### Calculated minimum optical phonon frequency, longitudinal speed of sound and transverse speed of sound of crystals of space group Cmc2_1

We calculated the minimum optical phonon frequency, longitudinal speed of sound and transverse speed of sound of 9 crystals of space group Cmc2_1 using PET-OMat-S as implemented in UPET 0.3.1, and the results are collected in the following table.

```
crystal      min. optical phonon at Γ (cm⁻¹)  longitudinal speed of sound (km/s)  transverse speed of sound (km/s)
ZrTi3Si4                                 138                                 7.6                              4.42
Al3As2P                                   79                                 6.3                              3.63
MgZn2Se2S                                 58                                 4.6                              2.42
Li2La2Si2Sn                               55                                 4.6                              2.75
Li2La2Si2Pb                               48                                 4.2                              2.44
Ba2PbP2                                   38                                 3.0                              1.60
Ag2SiTe3                                  20                                 3.1                              1.52
Ag2SnTe3                                  19                                 3.0                              1.37
Ag2GeTe3                                  18                                 3.1                              1.42
```

The minimum optical phonon frequency ranges from 18 cm⁻¹ for Ag2GeTe3 to 138 cm⁻¹ for ZrTi3Si4. A higher transverse speed of sound is mostly found in crystals whose minimum optical phonon frequency is also higher. This trend does not hold for every pair, however. Of MgZn2Se2S and Li2La2Si2Sn, MgZn2Se2S has the higher minimum optical phonon frequency (58 cm⁻¹ against 55 cm⁻¹), yet its transverse speed of sound (2.42 km/s) is lower than that of Li2La2Si2Sn (2.75 km/s).